Data set of maximum atomic spin moment, density and lattice parameter c for crystals of space group Cm that contain sulfur

Here you will find calculated values of the maximum atomic spin moment, density and lattice parameter c for 11 crystals of space group Cm that contain sulfur. The calculations were done with PBE in VASP 6.6.1. The densities here are likely slightly too low, since PBE usually gives volumes slightly larger than measured.

\begin{tabular}{lrrr}
\hline
crystal & max. spin moment of an atom (μB) & density (g/cm³) & c (Å) \\
\hline
Ca2Ir2SO5 & 0.53 & 7.47 & 7.5515 \\
MnHgS2 & 4.16 & 5.56 & 6.7009 \\
Zr2FeSe2S2 & 2.23 & 5.09 & 6.4708 \\
MnCoSO & 4.07 & 4.91 & 5.6175 \\
MnFeSO & 4.15 & 4.62 & 6.0830 \\
ZnFeSeS & 3.11 & 4.59 & 6.7356 \\
CdCuSeSO8 & 0.64 & 4.30 & 7.0845 \\
MnZnCd2S4 & 4.28 & 4.18 & 7.0137 \\
Mn2TeS & 4.38 & 4.17 & 7.3715 \\
MnCdS2 & 4.18 & 4.07 & 7.0386 \\
MgMnS2 & 4.31 & 3.31 & 6.6167 \\
\hline
\end{tabular}

Looking at the density and the maximum atomic spin moment side by side, one tends to fall as the other rises. Not every pair follows the trend. MnHgS2, whose density is higher than that of CdCuSeSO8 (5.56 g/cm³ versus 4.30 g/cm³), has a maximum atomic spin moment of 4.16 μB, which is larger than the 0.64 μB found for CdCuSeSO8.

Of all crystals in the table, Mn2TeS has the largest maximum atomic spin moment (4.38 μB) and Ca2Ir2SO5 the smallest (0.53 μB). Averaged over the 7 crystals that contain manganese, the maximum atomic spin moment is 4.22 μB. For the remaining crystals the mean is 1.63 μB.